Films with (001) faces: electron affinity, minimum direct gap and ionisation energy

For 9 films with (001) faces, the electron affinity, minimum direct gap and ionisation energy were calculated with HISS using the unnamed code, and the results are given below. All structures used here had been relaxed beforehand with HSE06.

```
crystal,crystal structure,film,electron affinity (eV),minimum direct gap (eV),ionisation energy (eV)
SrGeF6(001),Fm-3m,12.6 Å,2.0,9.4,11.39
ScVO4(001),I4_1/a,13.2 Å,4.8,4.8,9.64
BaMoO4(001),I4_1/a,9.5 Å,2.3,6.4,8.71
Ag2SeO4(001),Fddd,6.3 Å,4.6,4.0,8.61
BaTiS4(001),C2/c,5.6 Å,3.0,3.0,6.06
GaBiO3(001),Pcca,19.8 Å,2.3,3.6,5.87
GeN2(001),Pa-3,7.0 Å,3.1,3.4,5.82
Bi2SO2(001),Pnnm,9.5 Å,3.8,1.7,5.39
Ca2PN3(001),Cmce,5.6 Å,1.4,3.6,5.03
```

Of all entries, the minimum direct gap of SrGeF6(001) was largest (9.4 eV), and that of Bi2SO2(001) was smallest (1.7 eV). Crystals with a higher ionisation energy mostly had a larger minimum direct gap as well. BaTiS4(001) was an exception when compared with Ca2PN3(001). Its ionisation energy was higher, 6.06 eV against 5.03 eV, and yet its minimum direct gap was smaller, 3.0 eV against 3.6 eV.